# Minimum direct gaps of crystals of space group Cm

Calculations with optB86b-vdW in VASP were carried out for 7 crystals of space group Cm, and the resulting minimum direct gaps are collected in the table. Structural relaxation was done separately with PBE, and the relaxed structures were used as input. Unlike the other columns, the mean atomic mass is taken from the formula rather than from the calculations.

| crystal | minimum direct gap (eV) | mean atomic mass (u) |
|---|---|---|
| In8TeSeS6 | 1.4 | 82.34 |
| TaNb2N3 | 0.6 | 68.13 |
| MgSnBi2O6 | 3.1 | 65.70 |
| Al4SbAs2P | 1.0 | 51.31 |
| AlGa3S6 | 1.2 | 42.85 |
| ZrSiC2 | 0.3 | 35.83 |
| Y2Al3BN6 | 2.3 | 29.47 |

The smallest minimum direct gap is obtained for ZrSiC2 (0.3 eV) and the largest minimum direct gap for MgSnBi2O6 (3.1 eV). The values of mean atomic mass show no clear dependence on minimum direct gap here.